The table below lists the defect formation energy and maximum gap near the Fermi level of 13 point defects in crystals that contain sulfur, all of which were calculated with PBE+D3(BJ) in the unnamed plane-wave code.

```
crystal     crystal structure                                                                              defect  defect formation energy (eV)  max. gap near the Fermi level (eV)
Bi2SO5                   Aem2                                                    O interstitial, cell of 33 atoms                         0.910                                 2.0
LiH3CS3                Pna2_1                                           H vacancy (site 3 of 3), cell of 63 atoms                         1.711                                 1.7
HfSeS                    P3m1              Hf vacancy, +1.5% biaxial strain in the (0001) plane, cell of 26 atoms                         7.098                                 1.2
TiSnS4                  P-3m1                                                        Ti vacancy, cell of 23 atoms                         5.371                                 1.0
WSeS                     P3m1                                          Se vacancy (site 4 of 4), cell of 35 atoms                         2.814                                 0.7
WS2                       R3m                                           S vacancy (site 2 of 2), cell of 35 atoms                         1.862                                 0.6
Ga2In2Se3S               P3m1  Se vacancy (site 1 of 3), +1% biaxial strain in the (0001) plane, cell of 31 atoms                         1.998                                 0.5
W2SeS3                   P3m1           Cu interstitial, +1% biaxial strain in the (0001) plane, cell of 25 atoms                         2.023                                 0.5
PtSnSe2S2                  Pm                                                        Pt vacancy, cell of 23 atoms                         3.054                                 0.4
Hf2Se3S                  P3m1                                    S-on-Se antisite (site 3 of 3), cell of 24 atoms                        −0.553                                 0.4
Pt2SnS6                 P-3m1                                                   Pt interstitial, cell of 37 atoms                         1.193                                 0.2
W3MoS8                   Imm2                                           S vacancy (site 3 of 4), cell of 23 atoms                         3.397                                 0.2
Sb2Te2S                   R3m                                          Te vacancy (3-fold site), cell of 34 atoms                         1.571                                 0.2
```

The two ends of the range of defect formation energy are the Hf vacancy in HfSeS, with the highest defect formation energy of 7.098 eV, and the S-on-Se antisite in Hf2Se3S, with the lowest defect formation energy of −0.553 eV. The defect formation energy does not follow the maximum gap near the Fermi level in any obvious pattern across this set of crystals. It is assumed that the defects are neutral, and the energies correspond to exchanging atoms with the pure elements.